Surface energy, work function and maximum atomic spin moment of films with (010) faces: calculated values

The table below gives the surface energy, work function and maximum atomic spin moment of 8 films with (010) faces, calculated with PBE in VASP.

```
crystal,crystal structure,film,surface energy (J/m²),work function (eV),max. spin moment of an atom (μB)
HfVO4(010),Cmmm,6.7 Å,0.436,5.1,1.1
VWO4(010),Cmmm,3.4 Å,0.792,4.8,2.1
CoCu3Ag(010),Imm2,3.7 Å,1.371,4.5,1.8
TiAl2CoPt2(010),Amm2,7.8 Å,1.706,4.4,0.8
NbMn(010),Cmmm,11.3 Å,1.860,4.4,2.1
Fe3CoNiPt(010),Amm2,3.7 Å,2.203,4.7,3.0
FeCo(010),Cmmm,12.1 Å,2.255,4.8,2.8
Fe5Co(010),Cmmm,8.0 Å,2.360,4.8,2.7
```

In the table, Fe3CoNiPt(010) has the largest maximum atomic spin moment and TiAl2CoPt2(010) the smallest maximum atomic spin moment, with values of 3.0 μB and 0.8 μB respectively. There is a general tendency for the surface energy to be higher where the maximum atomic spin moment is larger. This does not hold for VWO4(010) and TiAl2CoPt2(010). The maximum atomic spin moment of VWO4(010) is larger, at 2.1 μB against 0.8 μB, but its surface energy is lower, at 0.792 J/m² against 1.706 J/m². The 3 crystals that contain iron have a mean maximum atomic spin moment of 2.8 μB, the others one of 1.6 μB.